The table lists the formation energy, density and mean nearest-neighbour distance of 14 crystals that contain indium, calculated with r2SCAN in VASP 6.6.1. The mean atomic mass follows directly from the formula of each crystal and is not a calculated result.

```
crystal              formation energy (eV/atom)  density (g/cm³)  mean atomic mass (u)  mean nearest-neighbour distance (Å)
In5Ag4Au3 (Cm)                            −0.09             10.9                 133.0                                2.802
InAuSe2 (R3m)                             −0.20              8.5                 117.4                                2.768
InCuO (P4_222)                            −0.51              6.1                  64.8                                1.986
In6Sb3PN2 (Cm)                             0.10              5.8                  92.8                                2.435
Ga2InSbAs2 (Imm2)                         −0.33              5.5                  87.6                                2.543
In3B5As8 (Pm)                              0.18              5.4                  62.4                                2.128
In3As2P (Imm2)                            −0.38              5.3                  87.5                                2.588
AlGa2InPN3 (Pm)                           −0.47              5.2                  44.3                                2.014
Al2In3Sb2As3 (R3m)                        −0.34              5.0                  86.7                                2.606
Ga2In2AsP3 (Cm)                           −0.41              4.8                  67.1                                2.428
In2BP3 (Imm2)                             −0.17              4.6                  55.6                                2.185
Mg2InAgSe4 (I-42m)                        −1.00              4.5                  73.4                                2.588
Al7Ga2InSb6As4 (Pm)                       −0.34              4.5                  73.7                                2.568
Al3InSbP3 (Pmm2)                          −0.48              3.6                  51.3                                2.448
```

- For In5Ag4Au3, a mean nearest-neighbour distance of 2.802 Å is obtained, the largest in the table. The smallest, 1.986 Å, is obtained for InCuO.
- The mean nearest-neighbour distance and the mean atomic mass tend to rise together, with a larger mean nearest-neighbour distance usually accompanied by a higher mean atomic mass.
- One departure from this is found for Mg2InAgSe4 compared with In6Sb3PN2. The mean nearest-neighbour distance is larger for Mg2InAgSe4 (2.588 Å against 2.435 Å), but the mean atomic mass is lower (73.4 u against 92.8 u).
- A further exception is found for Al3InSbP3 and InCuO: Al3InSbP3 has the larger mean nearest-neighbour distance (2.448 Å against 1.986 Å), yet its mean atomic mass is lower (51.3 u against 64.8 u).